**Comparing crystals that contain aluminium by transverse speed of sound and estimated Vickers hardness**

The table below lists the transverse speed of sound and estimated Vickers hardness of 9 crystals that contain aluminium, all calculated with PBEsol in ABINIT 10.8.3.

| crystal | structure | transverse speed of sound (km/s) | estimated Vickers hardness (GPa) |
|---|---|---|---|
| GaAlSb2 | I-42d | 2.485 | 4.56 |
| Al3InSb3As | R3m | 2.501 | 4.34 |
| Al4SbAs3 | I-42m | 3.060 | 5.48 |
| AlGa2AsP2 | I-4m2 | 3.437 | 7.11 |
| Al2BAs2P | P3m1 | 3.802 | 7.83 |
| Al4AsP3 | R3m | 4.029 | 6.66 |
| Al2GaPN2 | Cm | 4.590 | 12.01 |
| AlB3P4 | P-43m | 6.064 | 15.45 |
| AlGaB2N4 | Cm | 6.134 | 24.88 |

There is a rough trend that the estimated Vickers hardness is higher where the transverse speed of sound is higher. Al3InSb3As and GaAlSb2 do not follow this. The transverse speed of sound of Al3InSb3As is higher (2.501 km/s versus 2.485 km/s), but its estimated Vickers hardness of 4.34 GPa is lower than the 4.56 GPa of GaAlSb2. Looking at the 3 crystals that contain boron, their estimated Vickers hardness averages 16.05 GPa. The other crystals average 6.69 GPa. In terms of estimated Vickers hardness, Al3InSb3As sits at the low end with 4.34 GPa and AlGaB2N4 at the high end with 24.88 GPa. The transverse speed of sound hardly differs between AlB3P4 (6.064 km/s) and AlGaB2N4 (6.134 km/s). The estimated Vickers hardness does, though: 15.45 GPa for AlB3P4, 24.88 GPa for AlGaB2N4.

Calculations like these don't tell us whether all of these crystals can actually be made, and some of them exist only on paper.